Listed here are 10 crystals of space group P6_3cm together with their formation energy and lattice parameter a. The calculations used PBE as implemented in VASP. Unlike the other columns, the mean atomic mass needs no calculation beyond the formula.

```
crystal	mean atomic mass (u)	formation energy (eV/atom)	a (Å)
Li8RhO6	17	-1.603	5.609
ScAgO3	40	-1.673	6.204
YAgO3	49	-1.803	6.486
LaAgO3	59	-1.766	6.865
Tb2AlCo	101	-0.314	7.609
Mg2MnNi	41	0.037	7.650
Mg8Fe3Sn	40	0.192	7.905
Mg2ScNi	38	-0.181	7.914
Y2InFe	87	-0.131	8.111
Sm6Mg2AlFe3	95	0.060	8.294
```

The largest lattice parameter a in the table belongs to Sm6Mg2AlFe3, at 8.294 Å, and the smallest to Li8RhO6, at 5.609 Å. On the whole, formation energy follows lattice parameter a: where the lattice parameter a is larger, the formation energy tends to be higher. The trend does not hold for YAgO3 and Li8RhO6. Although the lattice parameter a of YAgO3 is larger (6.486 Å versus 5.609 Å), its formation energy is lower (−1.803 eV/atom versus −1.603 eV/atom). The lattice parameter a increases step by step along ScAgO3 6.204 Å, YAgO3 6.486 Å, LaAgO3 6.865 Å, in which a single element moves down its group. A mean lattice parameter a of 6.291 Å holds for the 4 crystals that contain oxygen, against 7.914 Å for the rest.